The following table holds calculated surface energy, mean nearest-neighbour distance and maximum atomic spin moment for 12 films that contain iron. The calculations used PBE and were run in Quantum ESPRESSO 7.5.

| crystal | crystal structure | film | surface energy (J/m²) | mean nearest-neighbour distance (Å) | max. spin moment of an atom (μB) |
|---|---|---|---|---|---|
| FeRu2Si(110) | Heusler | 6.3 Å | 2.18 | 2.509 | 3.01 |
| FeCoNi(100) | I4mm | 5.0 Å | 2.36 | 2.386 | 2.89 |
| FeCo2(0001) | P-3m1 | 18.5 Å | 2.24 | 2.488 | 2.54 |
| MnFeTe2(11-20) | P-3m1 | 6.2 Å | 0.62 | 2.607 | 3.71 |
| FeCo(110) | CsCl type | 12.1 Å | 2.27 | 2.431 | 2.91 |
| Fe2Ru(100) | Fmmm | 5.7 Å | 2.48 | 2.394 | 2.79 |
| Fe2Co(001) | Fmmm | 12.1 Å | 2.46 | 2.435 | 2.73 |
| Fe4Ni(010) | Fmmm | 6.0 Å | 2.26 | 2.450 | 2.86 |
| Fe3Ni2(001) | Immm | 20.0 Å | 2.19 | 2.458 | 2.70 |
| FeSb(11-20) | NiAs type | 8.0 Å | 1.16 | 2.564 | 2.38 |
| Fe2NiRu(110) | P4/mmm | 4.2 Å | 2.02 | 2.442 | 3.00 |
| FeCoB(010) | Ima2 | 7.6 Å | 3.09 | 2.031 | 2.57 |

A larger mean nearest-neighbour distance is, for the most part, accompanied by a lower surface energy. The tendency does not hold for FeCo2(0001) and Fe2NiRu(110). Although FeCo2(0001) has a larger mean nearest-neighbour distance (2.488 Å, compared with 2.442 Å), its surface energy is higher: 2.24 J/m² against 2.02 J/m². Taking the 5 crystals that contain cobalt as a group, their mean surface energy is 2.48 J/m², against 1.84 J/m² for all others. No crystal here exceeds FeCoB(010) in surface energy, and none falls below MnFeTe2(11-20).